## Values of surface energy and mean nearest-neighbour distance for films that contain thorium

This table contains calculated surface energy and mean nearest-neighbour distance for 15 films that contain thorium. Method: PET-OMat-S. Code: UPET 0.3.1.

```
crystal,crystal structure,film,surface energy (J/m²),mean nearest-neighbour distance (Å)
ThSiO4(110),I4_1/amd,12.6 Å,1.0,1.7706
ThB12(001),Fm-3m,11.3 Å,3.1,1.7861
Th2CoN3(100),Immm,7.0 Å,1.6,2.0910
ThN(001),rock salt,10.2 Å,0.9,2.4509
ThOs2Si2(100),I4/mmm,8.4 Å,2.1,2.5175
ThRu2Ge2(100),I4/mmm,4.2 Å,1.6,2.5520
ThPd2Si2(100),I4/mmm,10.4 Å,1.5,2.5577
ThInNi(10-10),P-62m,12.5 Å,1.2,2.7982
ThPdSn(110),half-Heusler,11.9 Å,1.2,2.8518
Th3Ge2(101),P4/mbm,3.6 Å,1.4,2.9193
ThAg2(11-20),P6/mmm,9.6 Å,1.1,2.9578
ThCd2(11-20),P6/mmm,10.0 Å,0.9,3.0854
ThHg2(11-20),P6_3/mmc,7.2 Å,0.9,3.0898
ThBi2(100),P4/nmm,9.0 Å,0.8,3.2186
Th3Na(111),Cu3Au type,14.3 Å,0.8,3.4616
```

The table shows a broad inverse relation between surface energy and mean nearest-neighbour distance: a higher surface energy usually accompanies a smaller mean nearest-neighbour distance. A deviation: Th3Ge2(101) has surface energy 1.4 J/m² and mean nearest-neighbour distance 2.9193 Å, while ThN(001) has surface energy 0.9 J/m² and mean nearest-neighbour distance 2.4509 Å. Although the surface energy of Th3Ge2(101) is higher, its mean nearest-neighbour distance is larger. Extremes of mean nearest-neighbour distance: maximum 3.4616 Å (Th3Na(111)), minimum 1.7706 Å (ThSiO4(110)).